Below are maximum atomic spin moment and density of states near the Fermi level for 6 point defects in crystals that contain copper. The values come from r2SCAN+rVV10 calculations run in the unnamed code. These calculations used structures already relaxed with r2SCAN.

| crystal | crystal structure | defect | max. spin moment of an atom (μB) | DOS within 0.4 eV of the Fermi level (states/eV per atom) |
|---|---|---|---|---|
| AlCu3Pt4 | I4/mmm | Co-doped, cell of 32 atoms | 2.004 | 0.405 |
| CuAsS | Pnma | Fe-doped, cell of 24 atoms | 2.730 | 0.099 |
| CoCu2Ag | P3m1 | 25% Fe | 3.177 | 0.467 |
| Sr2FeCuSO3 | P4/nmm | 12.5% Y | 3.855 | 0.182 |
| Cu3Sn | P6_3/mmc | 5.56% Mn | 3.913 | 0.281 |
| TiAlCu2 | Heusler | Mn-doped, cell of 32 atoms | 3.968 | 0.371 |

Of all entries, CoCu2Ag with 25% Fe shows the highest density of states near the Fermi level (0.467 states/eV per atom) and Fe-doped CuAsS the lowest (0.099 states/eV per atom). Sorting by density of states near the Fermi level does not bring out any clear order in maximum atomic spin moment.